Densities of states near the Fermi level for a set of crystals of four elements

The table lists the densities of states near the Fermi level of 6 crystals of four elements, calculated with mTASK in VASP. These calculations use structures previously relaxed with r2SCAN. The mean atomic mass follows directly from each formula.

```
crystal,structure,mean atomic mass (u),DOS within 0.2 eV of the Fermi level (states/eV per atom)
GaCu2AgSe4,I-42m,78,0.654
SrCaRu2O6,P4/mmm,43,0.208
Al3B2As2N3,R3m,29,0.121
Cu2AgSbSe4,I-42m,84,0.065
Al4InSb4N,R3m,72,0.065
AlGa2PN2,P3m1,38,0.046
```

GaCu2AgSe4 has the highest density of states near the Fermi level, 0.654 states/eV per atom, and AlGa2PN2 the lowest, 0.046 states/eV per atom. In this table, density of states near the Fermi level and mean atomic mass show no clear relation. The mean density of states near the Fermi level is 0.077 states/eV per atom among the 3 crystals that contain aluminium and 0.309 states/eV per atom among the rest.